For 9 crystals that contain indium, the Fermi velocity and density of states near the Fermi level listed here come from calculations with PBE, carried out in FLEUR. The mean atomic mass shown alongside follows from the formula alone and is not a calculated result.

| crystal | mean Fermi velocity (×10⁵ m/s) | mean atomic mass (u) | DOS within 0.2 eV of the Fermi level (states/eV per atom) |
|---|---|---|---|
| AlInBi2 (R-3m) | 8.16 | 140 | 0.613 |
| In2CuAu (P-3m1) | 9.54 | 123 | 0.459 |
| InAgSb2 (C2/m) | 9.44 | 117 | 0.488 |
| AlIn3 (P4/mmm) | 9.82 | 93 | 0.480 |
| InNi (CsCl type) | 7.10 | 87 | 0.471 |
| GaInSbP (R3m) | 3.63 | 84 | 0.155 |
| In2AsP (R-3m) | 6.64 | 84 | 0.560 |
| InS (rock salt) | 7.47 | 73 | 0.511 |
| InAsN2 (P-4m2) | 6.19 | 54 | 0.243 |

Of all the crystals listed, AlIn3 has the highest Fermi velocity, namely 9.82 ×10⁵ m/s, and GaInSbP the lowest, namely 3.63 ×10⁵ m/s. As a rule, crystals with a higher Fermi velocity here also have a higher mean atomic mass, though the pattern is not without exceptions. Not every crystal follows suit. Although AlIn3 exceeds AlInBi2 in Fermi velocity, with 9.82 ×10⁵ m/s against 8.16 ×10⁵ m/s, its mean atomic mass of 93 u is lower than that of AlInBi2, which is 140 u.